For 10 crystals of space group Pc, the minimum optical phonon frequency and lattice parameter a were calculated with PET-OMAD-S in UPET 0.3.1 and are given below.

```
crystal	min. optical phonon at Γ (cm⁻¹)	a (Å)
TaNbN2	151.2	4.075
VMo3C2	141.5	4.635
HfWO4	125.5	4.980
TaNbP2	122.1	4.691
ZrHfO4	100.4	5.053
CdSe2C2	80.0	5.295
TaNbSb2	70.0	5.216
HfTiS4	67.4	5.932
La2ZnPd2Sn	47.4	6.136
HgSe2C2	26.6	4.996
```

A larger lattice parameter a mostly goes with a lower minimum optical phonon frequency. The trend does not hold for CdSe2C2 compared with HgSe2C2. With a lattice parameter a of 5.295 Å against 4.996 Å, CdSe2C2 still has the higher minimum optical phonon frequency, 80.0 cm⁻¹ against 26.6 cm⁻¹. TaNbN2 has the highest minimum optical phonon frequency in the table (151.2 cm⁻¹), and HgSe2C2 has the lowest minimum optical phonon frequency (26.6 cm⁻¹). A similar lattice parameter a does not imply a similar minimum optical phonon frequency: HfWO4 has 4.980 Å and 125.5 cm⁻¹, HgSe2C2 has 4.996 Å and 26.6 cm⁻¹.